Calculations with LDA in SIESTA gave the density, volume per atom and band gap of the 11 crystals of two elements listed here. The mean atomic mass was not a calculated result. It followed directly from the chemical formula.

```
crystal,structure,mean atomic mass (u),density (g/cm³),volume per atom (Å³),band gap (eV)
BN,P1,12,2.498,8.25,2.64
SiO2,R32,20,2.089,15.92,6.38
SiO2,Ama2,20,2.206,15.07,6.43
SiO2,I-42d,20,2.224,14.96,6.52
SrB6,Pm-3m,22,3.442,10.51,0.04
AlP,zinc blende,29,2.377,20.25,1.44
MgSe,rock salt,52,4.235,20.25,1.76
La2O3,P321,65,4.679,23.12,1.19
GeSe2,I-42d,77,4.540,28.11,1.55
In2Au,antifluorite,142,10.308,22.91,0.00
IrSn2,fluorite,143,11.209,21.22,0.00
```

A mean band gap of 6.44 eV was found for the 3 crystals that contain silicon, compared with 1.08 eV for the remainder. A larger band gap mostly went together with a lower density. Not every crystal followed this tendency. SiO2 (I-42d), with a band gap of 6.52 eV, had a larger band gap than SiO2 (R32) (6.38 eV), yet its density of 2.224 g/cm³ was higher than the 2.089 g/cm³ of SiO2 (R32). LDA usually gives volumes slightly smaller than measured ones, so the densities here were expected to be slightly too high.